Worked example with crystals of the Cu3Au type: lattice parameter a and formation energy

Here we look at 13 crystals of the Cu3Au type. For each one, the table gives the lattice parameter a and formation energy as calculated with PET-MAD-S 1.6 using UPET.

```
crystal  a (Å)  formation energy (eV/atom)
ScIr3     3.92                       -0.67
BaIn3     4.99                       -0.36
Sc3In     4.53                       -0.34
ZrZn3     4.03                       -0.32
Nb3Ge     4.10                       -0.25
CdPt3     4.01                       -0.24
Mg3Bi     4.57                       -0.12
Li3Ag     4.08                       -0.10
Pt3Rh     3.91                       -0.04
Th3Y      5.03                        0.00
ZnAl3     3.99                        0.03
Al3Pb     4.32                        0.33
NbW3      4.06                        0.55
```

Among these crystals, Th3Y has the largest lattice parameter a (5.03 Å). The smallest value, 3.91 Å, is found for Pt3Rh. Within this table, knowing the formation energy of a crystal does not help to predict its lattice parameter a in any clear way.